### Calculated mean nearest-neighbour distances of crystals that contain gallium

This table holds calculated mean nearest-neighbour distances for 11 crystals that contain gallium. The method is MACE-MPA-0, the program MACE. Mean atomic masses are taken from the formulas, not from the calculations.

```
crystal	structure	mean nearest-neighbour distance (Å)	mean atomic mass (u)
Ga3Sb2P	I-4m2	2.547	80.61
AlGaCoRu	P4mm	2.542	64.18
Al3Ga2N5	R-3m	2.064	29.04
ScAlGa2O6	Cm	1.889	30.74
GaFe5	Cmmm	2.488	58.16
Al2Ga2P3N	Cm	2.129	37.54
YAlGaBiO6	R3	2.022	49.06
MnGa4	Im-3m	2.440	66.77
AlGa2PN2	Cm	2.018	37.57
AlGa7Pt4	P-43m	2.591	107.95
AlGa3AsN3	P3m1	2.016	44.14
```

A higher mean atomic mass tends to go with a larger mean nearest-neighbour distance. One exception is AlGa3AsN3. Its mean atomic mass is higher than that of Al3Ga2N5, 44.14 u against 29.04 u, but its mean nearest-neighbour distance is smaller, 2.016 Å against 2.064 Å.

YAlGaBiO6 and Al2Ga2P3N also run against the tendency, since the mean atomic mass is higher for YAlGaBiO6 (49.06 u against 37.54 u) but the mean nearest-neighbour distance of YAlGaBiO6 (2.022 Å) is smaller than that of Al2Ga2P3N (2.129 Å). Of all entries, AlGa7Pt4 has the largest mean nearest-neighbour distance (2.591 Å) and ScAlGa2O6 the smallest (1.889 Å).